# Calculated values: surface energy and mean nearest-neighbour distance of films with (110) faces

The table below lists the surface energy and mean nearest-neighbour distance of 16 films with (110) faces, calculated with SevenNet-0 in SevenNet.

| crystal | crystal structure | film | surface energy (J/m²) | mean nearest-neighbour distance (Å) |
|---|---|---|---|---|
| AlCuTe2(110) | I-42d | 4.3 Å | 0.2 | 2.592 |
| In2CuAu3(110) | P4mm | 7.5 Å | 0.4 | 2.797 |
| LiGaS2(110) | I-42d | 6.0 Å | 0.5 | 2.268 |
| NiPdSiGe(110) | Pmm2 | 9.3 Å | 0.5 | 2.437 |
| MgNi2Sn(110) | Heusler | 12.9 Å | 0.8 | 2.595 |
| Ti2N2O(110) | Cmc2_1 | 15.4 Å | 0.9 | 1.850 |
| Pd8Mo(110) | I4/mmm | 11.6 Å | 1.2 | 2.721 |
| ScTaCo2(110) | P4/mmm | 8.7 Å | 1.3 | 2.539 |
| TaVC2(110) | P4/mmm | 8.7 Å | 1.3 | 2.089 |
| Zr3AlIn2(110) | P4/mmm | 8.7 Å | 1.4 | 2.987 |
| FeRh(110) | CsCl type | 8.4 Å | 1.5 | 2.541 |
| HfNbC2(110) | P4/mmm | 4.6 Å | 1.5 | 2.134 |
| Ta2AlGa(110) | Pmmm | 4.6 Å | 1.6 | 2.734 |
| CrSi2(110) | I4/mmm | 13.1 Å | 1.6 | 2.446 |
| BeSiN2(110) | I-42d | 10.1 Å | 2.2 | 1.715 |
| Ir(110) | fcc | 6.8 Å | 3.2 | 2.704 |

Of the crystals listed, Ir(110) has the highest surface energy, at 3.2 J/m², and AlCuTe2(110) has the lowest, at 0.2 J/m². Knowing the mean nearest-neighbour distance of a crystal in this table gives little indication of its surface energy. In terms of mean nearest-neighbour distance, Ta2AlGa(110) (2.734 Å) and Ir(110) (2.704 Å) are almost indistinguishable. Their surface energy, however, is 1.6 J/m² and 3.2 J/m² respectively.